We calculated the maximum zone-centre phonon frequency without LO shift, density and mean nearest-neighbour distance of 7 crystals of space group P2/m with EAM as implemented in LAMMPS 22 Jul 2025, and the table that follows reports the values obtained.

```
crystal   max. phonon at Γ, no LO shift (cm⁻¹)  density (g/cm³)  mean nearest-neighbour distance (Å)
TiTaAg2                                 223.74           10.440                                2.822
FeCoNiPd                                285.82            9.485                                2.583
TaW6Mo                                  251.01           17.811                                2.732
Fe3CoNi8                                311.11            8.665                                2.502
CoNiPdPt                                273.41           13.466                                2.612
Fe3CoPd8                                237.33           10.823                                2.655
Fe3CoPt8                                224.81           18.217                                2.636
```

The mean nearest-neighbour distance spans a range from 2.502 Å for Fe3CoNi8 up to 2.822 Å for TiTaAg2. As a rule, though not without exceptions, the crystals with a higher maximum zone-centre phonon frequency without LO shift are those with a smaller mean nearest-neighbour distance.

Not all crystals follow the trend, as TaW6Mo and Fe3CoPt8 show. The maximum zone-centre phonon frequency without LO shift is higher for TaW6Mo (251.01 cm⁻¹ versus 224.81 cm⁻¹), but the mean nearest-neighbour distance of TaW6Mo, 2.732 Å, is larger than that of Fe3CoPt8, 2.636 Å. The mean nearest-neighbour distance shows no uniform direction along Fe3CoNi8 2.502 Å, Fe3CoPd8 2.655 Å, Fe3CoPt8 2.636 Å, even though only one element descends through its group in this series.